# Band gaps in crystals that contain rubidium

For 12 crystals that contain rubidium, the band gaps given below were obtained from WC calculations performed in GPAW. Geometries were taken from a prior relaxation with PBEsol. Mean atomic masses were determined from the formulas and are not computed results.

```
crystal                    mean atomic mass (u)  band gap (eV)
RbZnF3 (cubic perovskite)                  41.6            3.7
RbYO2 (R-3m)                               51.6            3.6
Rb2Al2Sb2O7 (P-3m1)                        44.6            3.5
Rb2AgPO4 (P2_1/m)                          46.7            2.2
RbKS3 (Cmc2_1)                             44.1            1.3
RbFeF4 (P4/mmm)                            36.2            1.1
RbFeBr4 (P4/mmm)                           76.8            0.3
RbSn2PCl6 (P4/mmm)                         56.7            0.0
Rb2HgBiF6 (Fm-3m)                          69.4            0.0
Rb3Lu2P3 (R-3m)                            87.4            0.0
Rb3Y2P3 (R-3m)                             65.9            0.0
RbAu3IBrCl2 (P4/mmm)                      119.3            0.0
```

Although the mean atomic mass of Rb2Al2Sb2O7 (44.6 u) is close to that of RbKS3 (44.1 u), the band gap is 3.5 eV for Rb2Al2Sb2O7 and 1.3 eV for RbKS3. The data show a tendency for the band gap to be smaller in crystals whose mean atomic mass is higher. RbYO2 and RbFeF4 depart from this tendency. RbYO2 has the higher mean atomic mass (51.6 u against 36.2 u), yet its band gap (3.6 eV) is larger than that of RbFeF4 (1.1 eV). The 3 crystals that contain oxygen have a mean band gap of 3.1 eV, the others one of 0.7 eV.

With WC, calculated band gaps generally fall below the measured values.